### Crystals of space group P2/m that contain sulfur: minimum direct gap and formation energy

We report the minimum direct gap and formation energy of 10 crystals of space group P2/m that contain sulfur. The values were obtained from PBEsol calculations in VASP. The mean atomic mass in the table is not a result of the calculations. It follows directly from the chemical formula.

```
crystal    minimum direct gap (eV)  mean atomic mass (u)  formation energy (eV/atom)
Pb8Se5S3                     0.148                134.29                     −0.5379
Pb2SeS                       0.151                131.36                     −0.5419
Bi4S3O3                      0.476                 98.01                     −0.6143
TaNbS5                       0.487                 62.02                     −0.6342
FeRuS4                       1.038                 47.53                     −0.6647
MgInS2I                      1.331                 66.03                     −0.7133
ScAg2BiS4                    1.193                 74.74                     −0.7141
Mg6SO5                       1.917                 21.49                     −2.4343
Y4S3O3                       0.681                 49.98                     −2.6757
La4SeSO4                     2.773                 73.07                     −3.2079
```

La4SeSO4 shows the largest minimum direct gap, 2.773 eV. At the other end, Pb8Se5S3 has the smallest minimum direct gap, 0.148 eV. There is a tendency for the formation energy to be lower where the minimum direct gap is larger. A departure from this pattern appears for MgInS2I and Y4S3O3. The minimum direct gap is larger for MgInS2I (1.331 eV) than for Y4S3O3 (0.681 eV), yet the formation energy is higher for MgInS2I (−0.7133 eV/atom) than for Y4S3O3 (−2.6757 eV/atom). For the 4 crystals that contain oxygen, the mean minimum direct gap is 1.462 eV. The remaining crystals average 0.725 eV.